Calculated with PBE0@PBE in GPAW 26.7.0, the band gaps of 11 crystals that contain barium are collected in the table below. The geometries used here were relaxed with LDA in an earlier step. No calculation enters the mean atomic mass, which the formula alone fixes.

| crystal | band gap (eV) | mean atomic mass (u) |
|---|---|---|
| Ba2I2O (Ibam) | 4.67 | 108.9 |
| Ba2CaTeO6 (I4/m) | 6.20 | 53.8 |
| BaCaSn2O6 (P4/mmm) | 4.12 | 51.1 |
| BaBiClO2 (Cmcm) | 5.22 | 82.8 |
| Ba6Na2BiSbO12 (R-3) | 4.64 | 63.3 |
| BaHf2PbO6 (P4/mmm) | 5.73 | 79.8 |
| BaSn2PbO6 (P4/mmm) | 3.92 | 67.8 |
| BaSrHf2O6 (Amm2) | 6.20 | 67.8 |
| BaZr2PbO6 (P4/mmm) | 5.56 | 62.3 |
| Ba2Br2O (Ibam) | 5.14 | 90.1 |
| BaSrZr2O6 (P4/mmm) | 5.91 | 50.3 |

For BaCaSn2O6, the mean atomic mass is 51.1 u and the band gap 4.12 eV. For BaSrZr2O6, these are 50.3 u and 5.91 eV, close in the first but not in the second. Sorting by the mean atomic mass leaves the band gap without a clear pattern.